For 6 films that contain tin, the surface energy relative to the bulk and H2, ionisation energy and band gap were calculated with r2SCAN using the unnamed code, and the results are given in the table.

| crystal | crystal structure | film | surface energy against bulk and H2 (J/m²) | ionisation energy (eV) | band gap (eV) |
|---|---|---|---|---|---|
| Ge2SnC3(010) | Imm2 | 10.0 Å, H-capped | −0.27 | 4.4 | 2.2 |
| Si2Ge3Sn(11-20) | P3m1 | 8.1 Å, H-capped | 0.19 | 4.7 | 1.4 |
| Ge3Sn(10-10) | P-3m1 | 3.6 Å, H-capped | 0.28 | 4.9 | 1.4 |
| Si3Sn(11-20) | R3m | 12.2 Å, H-capped | 0.08 | 4.6 | 1.1 |
| GeSn3(11-20) | P3m1 | 9.1 Å, H-capped | 0.41 | 4.8 | 1.0 |
| Si2Sn(101) | I4_1/amd | 12.0 Å, H-capped | 0.19 | 4.5 | 0.8 |

The highest ionisation energy in the table is found for Ge3Sn(10-10) (4.9 eV), and the lowest ionisation energy for Ge2SnC3(010) (4.4 eV). Crystals with a higher ionisation energy tend to have a higher surface energy relative to the bulk and H2 as well. An exception to this tendency is provided by Ge3Sn(10-10) and GeSn3(11-20): Ge3Sn(10-10) has the higher ionisation energy of the two (4.9 eV against 4.8 eV), yet its surface energy relative to the bulk and H2 (0.28 J/m²) is lower than that of GeSn3(11-20) (0.41 J/m²).